Surface energy and band gap of films with (010) faces that contain boron

We calculated the surface energy and band gap of 9 films with (010) faces that contain boron with r2SCAN, using GPAW 26.7.0, and collect the values below.

| crystal | crystal structure | film | surface energy (J/m²) | band gap (eV) |
|---|---|---|---|---|
| TlBS3(010) | P2_1/c | 5.9 Å | 0.1 | 2.5 |
| AlInBSb3(010) | Cm | 8.3 Å | 0.5 | 0.5 |
| Al2In2BP5(010) | Cm | 3.8 Å | 0.6 | 2.1 |
| AlB3P2N2(010) | Cm | 7.6 Å | 0.6 | 1.1 |
| B4PN3(010) | Cm | 6.8 Å | 1.0 | 1.6 |
| B3SbAs2(010) | Imm2 | 5.2 Å | 1.6 | 0.0 |
| AlBN2(010) | Cm | 6.7 Å | 2.2 | 2.5 |
| AlB2N3(010) | Cc | 12.1 Å | 2.4 | 3.0 |
| CrB4(010) | Pnnm | 10.9 Å | 4.2 | 0.0 |

Averaged over the 4 crystals that contain nitrogen, the band gap is 2.0 eV. The remaining crystals average 1.0 eV. Knowing the band gap of a crystal here says little about its surface energy.